The table lists 10 films with (110) faces with their work function, surface energy and mean nearest-neighbour distance, all calculated with r2SCAN in the unnamed code.

| crystal | crystal structure | film | work function (eV) | surface energy (J/m²) | mean nearest-neighbour distance (Å) |
|---|---|---|---|---|---|
| Li2PtSb(110) | F-43m | 13.5 Å | 4.102 | 0.7 | 2.6440 |
| HfTiNi2Sn2(110) | Pmn2_1 | 7.6 Å | 4.010 | 2.2 | 2.5025 |
| Hf6Al2CN(110) | C2/m | 12.7 Å | 3.396 | 2.4 | 2.3296 |
| CuPd(110) | CsCl type | 18.8 Å | 5.036 | 1.6 | 2.5701 |
| Y4TaN5(110) | I4 | 5.3 Å | 2.533 | 1.9 | 2.1715 |
| Zn2AuPd(110) | Heusler | 6.6 Å | 4.778 | 1.1 | 2.6336 |
| V(110) | bcc | 6.3 Å | 4.932 | 2.7 | 2.5071 |
| Ti(110) | fcc | 12.9 Å | 3.300 | 2.0 | 2.8149 |
| Al2CuIr(110) | Cmme | 8.7 Å | 4.794 | 1.8 | 2.5040 |
| Ta8Au(110) | I4/mmm | 6.8 Å | 4.740 | 3.0 | 2.8029 |

Knowing the surface energy of a crystal in this set says little about its work function. The surface energy is highest for Ta8Au(110) (3.0 J/m²) and lowest for Li2PtSb(110) (0.7 J/m²).